**Longitudinal speed of sound and entropy at 298 K of crystals of three elements**

Below are 11 crystals of three elements. Their longitudinal speed of sound and entropy at 298 K were calculated using PET-OMAD-S as implemented in UPET.

```
crystal   structure  longitudinal speed of sound (km/s)  entropy at 298 K (J/(K·mol of atoms))
CdPb2S3       P-3m1                               3.566                                     43
Na4SeS       P4/mmm                               4.435                                     35
Zn2BeSe3      I-4m2                               4.678                                     32
LiGaS2        I-42d                               4.997                                     26
Mg8Ge3Sn      Pm-3m                               5.227                                     32
Si2P2O       Cmc2_1                               5.737                                     19
GaInN2           Cm                               6.097                                     20
ZrSO          P2_13                               6.368                                     22
ZrFe2Si2     I4/mmm                               6.761                                     23
Ti3NbC4       Pm-3m                               8.991                                     14
Si3GeC4       P-43m                              10.338                                     10
```

Si3GeC4 has the highest longitudinal speed of sound in the table (10.338 km/s), and CdPb2S3 the lowest longitudinal speed of sound (3.566 km/s). The longitudinal speed of sound generally runs against the entropy at 298 K: where one is higher, the other is usually lower. Not every pair fits. ZrFe2Si2 has an entropy at 298 K of 23 J/(K·mol of atoms) and Si2P2O one of 19 J/(K·mol of atoms), yet the longitudinal speed of sound of ZrFe2Si2 (6.761 km/s) is higher than that of Si2P2O (5.737 km/s). Of the crystals listed, 3 contain silicon. Their mean longitudinal speed of sound is 7.612 km/s, compared with 5.545 km/s for the rest.